The table below lists the density of states near the Fermi level and outward shift of the neighbours of 10 point defects in crystals that contain aluminium, all calculated with PBE in the unnamed plane-wave code.

```
crystal        crystal structure                                                                 defect  DOS within 0.4 eV of the Fermi level (states/eV per atom)  mean outward shift of neighbours (Å)
Al4Cu3                      C2/m            Al-on-Cu antisite (next to 7 Al and 5 Cu), cell of 35 atoms                                                      0.342                                 0.035
TiTaAlC                   P6_3mc                                    Ta-on-Ti antisite, cell of 32 atoms                                                      0.343                                 0.014
Al5Ga3Au4                  P-43m                                           Ga vacancy, cell of 23 atoms                                                      0.353                                 0.011
AlCu3                      Fm-3m                     Al-on-Cu antisite (next to 8 Cu), cell of 32 atoms                                                      0.275                                -0.003
HfNbAl6                     C2/m             Al vacancy (next to 8 Al, 2 Hf and 2 Nb), cell of 47 atoms                                                      0.345                                -0.022
Al5Mo                       R-3c           Mo-on-Al antisite (next to 10 Al and 2 Mo), cell of 48 atoms                                                      0.305                                -0.031
AlAg6Sn                     Pmm2                             Ag vacancy (site 3 of 4), cell of 31 atoms                                                      0.307                                -0.040
AlAg                        Pmmn  Al vacancy, −1.2% biaxial strain in the (010) plane, cell of 31 atoms                                                      0.271                                -0.042
Al3Cu2                     P-3m1                             Al vacancy (6-fold site), cell of 44 atoms                                                      0.275                                -0.079
Al3In3Sb2AsP3               Pmm2                    P vacancy (next to 3 Al and 1 In), cell of 47 atoms                                                      0.157                                -0.440
```

At one end of the range sits the Al-on-Cu antisite in Al4Cu3, whose outward shift of the neighbours is 0.035 Å, and at the other end sits the P vacancy in Al3In3Sb2AsP3, with -0.440 Å. As a rule, though not in every case, the crystals with a higher density of states near the Fermi level are also those with a larger outward shift of the neighbours. The Ag vacancy in AlAg6Sn and the Al-on-Cu antisite in AlCu3 go against this tendency: with a density of states near the Fermi level of 0.307 states/eV per atom, the Ag vacancy in AlAg6Sn exceeds the Al-on-Cu antisite in AlCu3 (0.275 states/eV per atom) in this respect, yet its outward shift of the neighbours, -0.040 Å, is smaller than that of the Al-on-Cu antisite in AlCu3, -0.003 Å. The same holds for the Ga vacancy in Al5Ga3Au4 relative to the Al-on-Cu antisite in Al4Cu3, where the density of states near the Fermi level is higher for the Ga vacancy in Al5Ga3Au4 (0.353 states/eV per atom versus 0.342 states/eV per atom) while the outward shift of the neighbours is smaller for the Ga vacancy in Al5Ga3Au4, at 0.011 Å against 0.035 Å.